**The maximum atomic spin moment, gap between filled and empty levels and defect formation energy of niobium vacancies**

Below, the maximum atomic spin moment, gap between filled and empty levels and defect formation energy of 8 niobium vacancies are shown. These values were obtained from PBE calculations in Quantum ESPRESSO.

| crystal | crystal structure | defect | max. spin moment of an atom (μB) | gap between filled and empty levels (eV) | defect formation energy (eV) |
|---|---|---|---|---|---|
| TaNbO5 | C2/m | Nb vacancy, cell of 27 atoms | 0.281 | 1.124 | 12.5 |
| YNbO4 | P2_1 | Nb vacancy, cell of 23 atoms | 0.449 | 0.491 | 14.3 |
| La3NbO7 | Cmcm | Nb vacancy, cell of 43 atoms | 0.587 | 0.000 | 16.4 |
| Li2NbSbO6 | R3 | Nb vacancy, cell of 39 atoms | 0.590 | 0.192 | 16.9 |
| KNbO3 | R3m | Nb vacancy, cell of 34 atoms | 0.697 | 0.000 | 16.2 |
| SrLi2Nb2O7 | Cmcm | Nb vacancy, cell of 23 atoms | 0.763 | 0.285 | 16.5 |
| LiNbO3 | R-3 | Nb vacancy, cell of 39 atoms | 0.813 | 0.000 | 15.8 |
| Nb2MnCoSb2 | R3m | Nb vacancy (10-fold site), cell of 23 atoms | 1.831 | 0.000 | 2.5 |

When the crystals are compared, a larger maximum atomic spin moment is usually matched by a smaller gap between filled and empty levels. Against this tendency, the gap between filled and empty levels of the Nb vacancy in SrLi2Nb2O7 (0.285 eV) is larger than that of the Nb vacancy in La3NbO7 (0.000 eV), although the Nb vacancy in SrLi2Nb2O7 has a larger maximum atomic spin moment (0.763 μB against 0.587 μB). The defects carry no charge. Energies are stated for exchange of atoms with the pure elements.